We computed the volume per atom, Young's modulus and bulk modulus of 13 crystals that contain zirconium with MACE-MPA-0 in MACE 0.3.16. The values are listed below.

```
crystal     structure  volume per atom (Å³)  Young's modulus (GPa)  bulk modulus (GPa)
BaLa2ZrO6      P2_1/c                  17.5                    102                86.6
BaCaZr2O6        Pmm2                  15.1                    151               129.0
Ba3ZrRu2O9      P-3m1                  14.0                    182               156.3
ZrTiSiGe           Pm                  16.9                    213               146.4
SrZrO3         P4/mbm                  14.4                    218               145.1
ZrTiWN3          P3m1                  10.7                    224               265.1
NaLaZrTiO6       P2/m                  12.9                    229               159.7
Zr4AlN3      P6_3/mmc                  14.4                    243               174.4
Zr3Hf3C2N2         R3                  14.7                    251               201.1
ZrTa3Nb2N3         Cm                  14.0                    254               261.1
ZrTiGe2O8        Immm                  10.9                    260               193.4
ZrHfMoN3         I4mm                  11.5                    288               289.0
ZrHf3N4          Imm2                  11.8                    377               259.9
```

The highest Young's modulus in the table belongs to ZrHf3N4, with 377 GPa, and the lowest Young's modulus to BaLa2ZrO6, with 102 GPa. In most cases, a higher bulk modulus goes together with a higher Young's modulus.

The trend does not hold for ZrTiWN3 and ZrTiGe2O8. Although ZrTiWN3 has the higher bulk modulus of the two (265.1 GPa against 193.4 GPa), its Young's modulus is lower than that of ZrTiGe2O8 (224 GPa against 260 GPa). Although the bulk modulus of ZrTa3Nb2N3 (261.1 GPa) is close to that of ZrHf3N4 (259.9 GPa), the two differ clearly in Young's modulus, with 254 GPa and 377 GPa. The 3 crystals that contain barium have a mean Young's modulus of 145 GPa, compared with 256 GPa for the remaining crystals.